For 14 crystals of two elements, the maximum zone-centre phonon frequency without LO shift and density were calculated with r2SCAN, using the unnamed plane-wave code. The values are collected below.

```
crystal             max. phonon at Γ, no LO shift (cm⁻¹)  density (g/cm³)
TiSe2 (rutile)                                     313.0             5.01
TiW2 (Fmmm)                                        255.1            14.39
MgSe (wurtzite)                                    294.8             3.26
OsP2 (Pnnm)                                        537.7             9.44
Pt3Sn (Cu3Au type)                                 170.8            17.92
Hf2Ni (I4/mcm)                                     212.3            12.98
NaAu2 (P6/mmm)                                     176.1            12.13
TiC (P6_3mc)                                       869.9             4.46
Pt2Si3 (P-3m1)                                     320.4             9.85
SiO2 (Pa-3)                                        832.4             4.55
InN (Pa-3)                                         567.0             7.38
Y2O3 (R3m)                                         579.7             4.94
BaC2 (C2/m)                                       1898.7             3.82
SnC (P6_3mc)                                       662.2             6.75
```

As a tendency, the crystals with the higher densities are those with the lower maximum zone-centre phonon frequencies without LO shift, with some exceptions. SnC and MgSe go the other way. Although the density of SnC is higher (6.75 g/cm³ versus 3.26 g/cm³), its maximum zone-centre phonon frequency without LO shift of 662.2 cm⁻¹ is higher than the 294.8 cm⁻¹ found for MgSe. The mean density is 5.01 g/cm³ for the 3 crystals that contain carbon and 9.26 g/cm³ for those that do not.